Let me start with what is in the table: 16 point defects in crystals that contain selenium and their gap between filled and empty levels and defect formation energy, each value from a GPAW 26.7.0 calculation with PBE.

| crystal | crystal structure | defect | gap between filled and empty levels (eV) | defect formation energy (eV) |
|---|---|---|---|---|
| MgCd4Se5 | R3m | Mg-on-Cd antisite (site 3 of 4), cell of 30 atoms | 0.854 | -1.2 |
| GeBi2Te2Se2 | – | Bi vacancy (next to 3 Se and 3 Te), sheet, cell of 27 atoms | 0.000 | 1.4 |
| Bi2SeO2 | I4/mmm | O interstitial, cell of 26 atoms | 0.376 | -0.4 |
| Zn2SeS | P3m1 | O interstitial, cell of 37 atoms | 1.482 | 0.1 |
| Pb2SeS | R-3m | Pb interstitial, cell of 29 atoms | 0.255 | 2.6 |
| AlGa5Se6 | – | Se-on-Ga antisite (site 3 of 3), sheet, cell of 36 atoms | 0.190 | 2.6 |
| Cd6Se5S | P3m1 | S-on-Se antisite (site 4 of 5), cell of 36 atoms | 0.568 | 0.0 |
| GaInTeSe | – | Te-on-Se antisite, sheet, cell of 36 atoms | 1.556 | 0.4 |
| Sb4Te5Se | Cm | Se-on-Sb antisite (site 1 of 4), cell of 30 atoms | 0.000 | 1.2 |
| Mo3Se2S4 | – | S-on-Se antisite, sheet, cell of 36 atoms | 1.567 | -0.3 |
| Cd2HgSeS2 | P3m1 | Hg-on-Se antisite, +1.6% biaxial strain in the (0001) plane, cell of 24 atoms | 0.162 | 2.0 |
| SnPb5Se2S4 | C2/m | Sn-on-Se antisite, cell of 24 atoms | 0.000 | 2.5 |
| Al2SeS | Pmn2_1 | Al vacancy (next to 1 Al and 3 S), cell of 31 atoms | 0.000 | 2.9 |
| Pb3TeSeS | P3m1 | S-on-Se antisite, cell of 24 atoms | 0.537 | 0.1 |
| Ga2TeSe | – | Se-on-Ga antisite (next to 1 Ga and 3 Se), sheet, cell of 36 atoms | 0.000 | 2.2 |
| WSeS | – | S-on-Se antisite, sheet, cell of 36 atoms | 1.684 | -0.5 |

On the whole, gap between filled and empty levels and defect formation energy pull in opposite directions, in the sense that crystals whose gap between filled and empty levels is larger mostly have a lower defect formation energy. Not every pair fits. With 0.255 eV, the Pb interstitial in Pb2SeS has a larger gap between filled and empty levels than the Se-on-Sb antisite in Sb4Te5Se (0.000 eV), and still its defect formation energy of 2.6 eV is higher than that of the Se-on-Sb antisite in Sb4Te5Se, 1.2 eV. If you put the Te-on-Se antisite in GaInTeSe next to the O interstitial in Bi2SeO2, you see the tendency fail again. The gap between filled and empty levels of the Te-on-Se antisite in GaInTeSe is larger (1.556 eV against 0.376 eV), but its defect formation energy (0.4 eV) is higher than that of the O interstitial in Bi2SeO2 (-0.4 eV). Here we treat the defects as neutral, and the energies assume atoms are exchanged with the pure elements.